The table below lists the mean nearest-neighbour distance, density of states near the Fermi level and density of 7 crystals that contain bromine. All values were calculated with r2SCAN+rVV10 in the unnamed plane-wave code.

| crystal | mean nearest-neighbour distance (Å) | DOS within 0.2 eV of the Fermi level (states/eV per atom) | density (g/cm³) |
|---|---|---|---|
| FeBr2 (CdI2 type) | 2.60 | 0.820 | 4.853 |
| CrCuBr4 (P2/m) | 2.54 | 0.534 | 4.974 |
| SnBiBr (P3m1) | 3.10 | 0.421 | 7.542 |
| SnSbBr (P3m1) | 2.94 | 0.179 | 5.503 |
| AgPbSeBr (P4/nmm) | 2.72 | 0.163 | 5.248 |
| AgPbSBr (P4/nmm) | 2.68 | 0.143 | 5.100 |
| Al2BrN (P-6m2) | 2.22 | 0.094 | 3.102 |

Of all crystals in the table, SnBiBr has the highest density, at 7.542 g/cm³. The lowest density belongs to Al2BrN, at 3.102 g/cm³. The mean nearest-neighbour distance broadly follows the density. CrCuBr4 and FeBr2 form an exception. The density of CrCuBr4 (4.974 g/cm³) is higher than that of FeBr2 (4.853 g/cm³). Even so, the mean nearest-neighbour distance of CrCuBr4 (2.54 Å) is smaller than that of FeBr2 (2.60 Å).